Below are 12 films with (001) faces. For each, ionisation energy, electron affinity and minimum direct gap were calculated with PBE, using GPAW. Before these calculations, the structures had been relaxed with PBEsol.

| crystal | crystal structure | film | ionisation energy (eV) | electron affinity (eV) | minimum direct gap (eV) |
|---|---|---|---|---|---|
| KF(001) | rock salt | 21.2 Å | 5.74 | 0.71 | 5.03 |
| RbLiF2(001) | C2/c | 3.9 Å | 6.05 | 1.04 | 5.01 |
| MgO(001) | – | 8 Å, Mg at the surface | 5.35 | 1.61 | 3.74 |
| AlN(001) | rock salt | 4.0 Å | 4.93 | 1.94 | 3.05 |
| Na2SO4(001) | Fddd | 15.4 Å | 6.99 | 2.06 | 4.94 |
| ZrO2(001) | I4_1/amd | 5.3 Å | 5.89 | 2.26 | 3.77 |
| PbTe(001) | rock salt | 19.3 Å | 4.54 | 3.61 | 0.93 |
| Si(001) | diamond | 14.9 Å, H-capped | 4.84 | 3.81 | 1.03 |
| InS(001) | Pnnm | 7.9 Å | 5.53 | 4.22 | 1.43 |
| TiO2(001) | I4_1/amd | 4.8 Å | 6.13 | 4.25 | 2.20 |
| SnS2(001) | Fd-3m | 10.3 Å | 5.96 | 5.02 | 0.93 |
| SnO2(001) | rutile | 4.8 Å | 6.20 | 5.66 | 0.82 |

Where the minimum direct gap is larger, the electron affinity is mostly smaller. TiO2(001) does not follow this. Its minimum direct gap is larger than that of PbTe(001), 2.20 eV against 0.93 eV. Yet its electron affinity is larger: 4.25 eV against 3.61 eV.